Mean nearest-neighbour distance and surface energy of films that contain aluminium

The table below lists the mean nearest-neighbour distance and surface energy of 10 films that contain aluminium, all calculated with MACE-MPA-0 in MACE 0.3.16.

| crystal | crystal structure | film | mean nearest-neighbour distance (Å) | surface energy (J/m²) |
|---|---|---|---|---|
| AlInO3(100) | C2/m | 12.6 Å | 1.86 | 0.41 |
| Al2AsP(11-20) | R3m | 3.9 Å | 2.34 | 0.66 |
| AlGa4As4P(100) | Imm2 | 4.0 Å | 2.40 | 0.57 |
| AlAs(110) | zinc blende | 4.1 Å | 2.43 | 0.63 |
| AlGaCo2(110) | P4/mmm | 4.0 Å | 2.46 | 1.83 |
| ZnAl2Ni(100) | P2_1/m | 18.6 Å | 2.46 | 1.12 |
| Al2Co(001) | P2/m | 19.0 Å | 2.47 | 1.64 |
| MnAlGe(100) | P4/nmm | 5.8 Å | 2.48 | 1.40 |
| Al3Ni2Rh(001) | C2/m | 12.4 Å | 2.49 | 1.46 |
| Al3Rh(110) | P4/mmm | 10.1 Å | 2.62 | 1.27 |

At the top stands AlGaCo2(110), whose surface energy of 1.83 J/m² is the highest in the table. At the other end lies AlInO3(100), at 0.41 J/m². In most rows, surface energy and mean nearest-neighbour distance move together: a higher surface energy usually comes with a larger mean nearest-neighbour distance. The rule does not hold for every pair. AlGaCo2(110) has a higher surface energy than Al3Rh(110) (1.83 J/m² against 1.27 J/m²), yet a smaller mean nearest-neighbour distance (2.46 Å against 2.62 Å). Those that contain arsenic, 3 in all, reach a mean surface energy of 0.62 J/m², while the remaining crystals average 1.30 J/m².